Poisson's ratio, elastic constant C13, transverse speed of sound and bulk modulus of crystals that contain zirconium

Below are 14 crystals that contain zirconium. For each, Poisson's ratio, elastic constant C13, transverse speed of sound and bulk modulus were calculated with SevenNet-l3i5, using SevenNet 0.13.0.

| crystal | Poisson's ratio | C13 (GPa) | transverse speed of sound (km/s) | bulk modulus (GPa) |
|---|---|---|---|---|
| Zr5AlSiC3 (R3m) | 0.2611 | 97 | 3.8 | 144 |
| ZrHfGe2O8 (I-4m2) | 0.3143 | 134 | 3.7 | 197 |
| ZrHf2TiN4 (P4mm) | 0.2957 | 151 | 3.5 | 260 |
| ZrCr3N4 (R-3m) | 0.3725 | 199 | 3.4 | 264 |
| Zr4Ti4ZnAg3 (I4mm) | 0.3848 | 99 | 2.0 | 106 |
| Ba2ZrHfO6 (P4/mmm) | 0.2470 | 80 | 3.6 | 153 |
| Ca2ZrTiO6 (P4/mmm) | 0.2780 | 85 | 4.7 | 167 |
| ZrNbPb2O6 (P4/mmm) | 0.3311 | 86 | 2.7 | 152 |
| ZrHfN2 (P4/mmm) | 0.2950 | 137 | 3.4 | 255 |
| Zr2HfCN2 (I4/mmm) | 0.2668 | 133 | 3.9 | 250 |
| Mg2ZrHfO6 (P4/mmm) | 0.3202 | 75 | 3.6 | 161 |
| ZrTiO2 (P-6) | 0.3166 | 131 | 3.7 | 200 |
| ZrNbCN (P3m1) | 0.2868 | 185 | 4.4 | 280 |
| ZrTiSn2O6 (P4/mmm) | 0.3057 | 96 | 3.5 | 162 |

Crystals with a higher bulk modulus mostly have a higher elastic constant C13 as well. Ca2ZrTiO6 does not follow this. Its bulk modulus is higher than that of Zr4Ti4ZnAg3, 167 GPa against 106 GPa. Yet its elastic constant C13 is lower: 85 GPa against 99 GPa. ZrCr3N4 has the highest elastic constant C13 in the table, 199 GPa. The lowest elastic constant C13 belongs to Mg2ZrHfO6, with 75 GPa. The crystals that contain nitrogen number 5. Their elastic constant C13 is 161 GPa on average, against 98 GPa for the others. Some of these crystals exist only on paper. Calculations of this kind cannot tell which ones can be made.